Using PET-OMat-S in UPET 0.3.1, we calculated the lattice parameter c, mean nearest-neighbour distance and c-axis lattice thermal conductivity at 300 K of 9 crystals of space group R-3c that contain oxygen, and the results are collected in the table below. Unlike the other columns, the mean atomic mass was not calculated but simply read off the chemical formula.

```
crystal	c (Å)	mean nearest-neighbour distance (Å)	c-axis lattice thermal conductivity at 300 K (W/(m K))	mean atomic mass (u)
CaCO3	17.250	1.5171	4.3	20.02
CaSiO3	16.508	1.7484	5.2	23.23
CaGeO3	16.414	1.8521	4.1	32.14
LuBO3	16.190	1.5578	8.9	46.76
MgCO3	15.186	1.4638	14.0	16.86
GaBO3	14.406	1.5141	13.6	25.71
TaAgO3	13.946	2.0951	4.4	67.36
AlBO3	13.872	1.4997	34.9	17.16
LaAlO3	13.188	2.0354	8.2	42.78
```

A larger mean nearest-neighbour distance tends to go with a lower c-axis lattice thermal conductivity at 300 K in this table. The comparison of LaAlO3 with CaCO3 goes against the trend. With 2.0354 Å to 1.5171 Å, LaAlO3 has the larger mean nearest-neighbour distance, but with 8.2 W/(m K) to 4.3 W/(m K), its c-axis lattice thermal conductivity at 300 K is the higher of the two. AlBO3 has the highest c-axis lattice thermal conductivity at 300 K in the table, 34.9 W/(m K), and CaGeO3 the lowest c-axis lattice thermal conductivity at 300 K, 4.1 W/(m K).